Listed here are 13 crystals that contain copper together with their band gaps. The calculations used HSE03 as implemented in VASP 6.6.1. The structures used here had earlier been relaxed with PBEsol. Only the mean atomic mass is not calculated. It is fixed by the formula.

| crystal | band gap (eV) | mean atomic mass (u) |
|---|---|---|
| Rb4CuIrC4 (P-3m1) | 1.09 | 64.57 |
| NaCu3S2 (C2/m) | 1.14 | 46.29 |
| FeCu2SnS4 (Fmm2) | 1.00 | 53.74 |
| CsCu2F3 (Cmcm) | 2.28 | 52.83 |
| NiCu2 (fluorite) | 0.00 | 61.93 |
| AlCuSe2 (I-42d) | 2.06 | 62.12 |
| Cu2SnS3 (Cc) | 0.37 | 57.00 |
| K2CuSbCl6 (Fm-3m) | 1.39 | 47.62 |
| V2CuS4 (spinel) | 0.00 | 41.95 |
| TaCu3Te2Se2 (Cmm2) | 1.67 | 98.09 |
| NbCu3S4 (P-43m) | 2.46 | 51.47 |
| VMnCuO4 (Cmcm) | 1.66 | 33.35 |
| AlInCu2O4 (P-3m1) | 1.80 | 41.61 |

Similar band gaps (1.67 eV for TaCu3Te2Se2, 1.66 eV for VMnCuO4) do not bring similar mean atomic masses here: 98.09 u against 33.35 u. Mean atomic mass does not follow band gap in any clear way here.